This report covers 7 crystals with the Heusler structure. Their Fermi velocity and density of states near the Fermi level were obtained from WC calculations carried out with SIESTA. Before these calculations, the structures had already been relaxed with PBE.

```
crystal  mean Fermi velocity (×10⁵ m/s)  DOS within 0.2 eV of the Fermi level (states/eV per atom)
VCo2Si                              1.9                                                        1.0
ScInCu2                             6.1                                                        0.4
MnNi2Sn                             4.6                                                        0.6
VCo2Pb                              1.4                                                        1.0
Li2LuMg                             3.1                                                        1.1
CoAg2Ru                             2.7                                                        1.2
NaSrIn2                             8.0                                                        0.5
```

If you compare two crystals from the table, the one with the higher density of states near the Fermi level usually has the lower Fermi velocity. The tendency does not hold for CoAg2Ru and VCo2Pb. The density of states near the Fermi level of CoAg2Ru is higher, 1.2 states/eV per atom compared with 1.0 states/eV per atom, but its Fermi velocity, 2.7 ×10⁵ m/s, is higher than that of VCo2Pb, 1.4 ×10⁵ m/s. Sorted from the highest density of states near the Fermi level to the lowest density of states near the Fermi level, the list starts with CoAg2Ru at 1.2 states/eV per atom and ends with ScInCu2 at 0.4 states/eV per atom.